Calculated distance to the site's neighbours and change in volume per atom for point defects in crystals that contain lithium

For 7 point defects in crystals that contain lithium, we calculated the distance to the site's neighbours and change in volume per atom with PET-OMAD-S in UPET 0.3.1, and the results are listed in the table.

```
crystal,crystal structure,defect,mean distance to neighbours (Å),change in volume (%)
LiHg3,P6_3/mmc,"In-doped, +1.2% biaxial strain in the (0001) plane, cell of 24 atoms",3.1443,2.35
LiGaAg2,Heusler,"Sn-doped, cell of 32 atoms",2.8168,1.88
Li6AlCu,P-6m2,8.33% Ag,2.7933,-2.81
LiMgSb,half-Heusler,"Te-doped, cell of 24 atoms",2.7242,0.73
Li2ZnPd4Sn,R-3m,"In-doped, cell of 32 atoms",2.7088,1.83
LiNbO3,R3c,12.5% Cd,2.3020,2.62
LiC,Immm,"25% Mg, −1.5% biaxial strain in the (100) plane",2.1566,-2.37
```

If you look for a link between distance to the site's neighbours and change in volume per atom in these data, you will not find a clear one. If we sort the table by change in volume per atom, LiNbO3 with 12.5% Cd comes out on top with 2.62 % and Li6AlCu with 8.33% Ag at the bottom with -2.81 %.